Crystals that contain copper: formation energy and mean nearest-neighbour distance

Calculated formation energy and mean nearest-neighbour distance of 8 crystals that contain copper are given below. Method: LDA. Program: CP2K 2026.2. Mean atomic mass: from the formula, not from the calculations.

```json
[
  {"crystal": "AlGaCu2O4", "structure": "P-3m1", "mean atomic mass (u)": 35.97, "formation energy (eV/atom)": -1.9278, "mean nearest-neighbour distance (Å)": 1.8649},
  {"crystal": "AlCu", "structure": "R-3m", "mean atomic mass (u)": 45.26, "formation energy (eV/atom)": -0.1386, "mean nearest-neighbour distance (Å)": 2.5512},
  {"crystal": "AlInCu2Sn2O8", "structure": "C2/m", "mean atomic mass (u)": 45.31, "formation energy (eV/atom)": -1.6057, "mean nearest-neighbour distance (Å)": 1.9784},
  {"crystal": "InCuO2", "structure": "P4mm", "mean atomic mass (u)": 52.59, "formation energy (eV/atom)": -0.9082, "mean nearest-neighbour distance (Å)": 2.0527},
  {"crystal": "ZrCuSiAs", "structure": "P4/nmm", "mean atomic mass (u)": 64.44, "formation energy (eV/atom)": -0.6965, "mean nearest-neighbour distance (Å)": 2.5535},
  {"crystal": "ZnCu", "structure": "CsCl type", "mean atomic mass (u)": 64.46, "formation energy (eV/atom)": -0.1150, "mean nearest-neighbour distance (Å)": 2.4985},
  {"crystal": "Ga2CuPSe2", "structure": "I-4m2", "mean atomic mass (u)": 65.32, "formation energy (eV/atom)": -0.4466, "mean nearest-neighbour distance (Å)": 2.3500},
  {"crystal": "InCuBi", "structure": "I4mm", "mean atomic mass (u)": 129.12, "formation energy (eV/atom)": 0.1977, "mean nearest-neighbour distance (Å)": 2.8352}
]
```

Of the crystals listed, InCuBi has the highest formation energy and AlGaCu2O4 the lowest. Mean nearest-neighbour distance and formation energy tend to rise together: where mean nearest-neighbour distance is larger, formation energy is mostly higher. The tendency does not hold for ZrCuSiAs and ZnCu. Although the mean nearest-neighbour distance of ZrCuSiAs (2.5535 Å) is larger than that of ZnCu (2.4985 Å), its formation energy (−0.6965 eV/atom) is lower than that of ZnCu (−0.1150 eV/atom).